### Computed minimum direct gaps for crystals of space group Pmn2_1 that contain sulfur

For 8 crystals of space group Pmn2_1 that contain sulfur, the minimum direct gaps given in the table were obtained from HSE06@PBE calculations performed with GPAW 26.7.0. Prior to these calculations, all structures were relaxed with PBE. The mean atomic mass requires no calculation, as it is fixed by the chemical formula.

```
crystal    mean atomic mass (u)  minimum direct gap (eV)
Ca2SeSO6                   28.7                      6.0
PbSO4                      50.5                      5.5
CdSO4                      34.7                      5.1
Mg2SeS                     39.9                      3.6
Li2ZnSnS4                  40.8                      2.8
Al2SeS                     41.2                      2.5
Zn2SeS                     60.4                      2.4
TaNbS5                     62.0                      2.0
```

The mean atomic mass tends to decrease as the minimum direct gap increases, so that crystals whose minimum direct gap is larger mostly show a lower mean atomic mass. This trend does not hold for every pair, however. Of PbSO4 and Mg2SeS, PbSO4 has the larger minimum direct gap (5.5 eV against 3.6 eV), yet its mean atomic mass (50.5 u) is higher than that of Mg2SeS (39.9 u).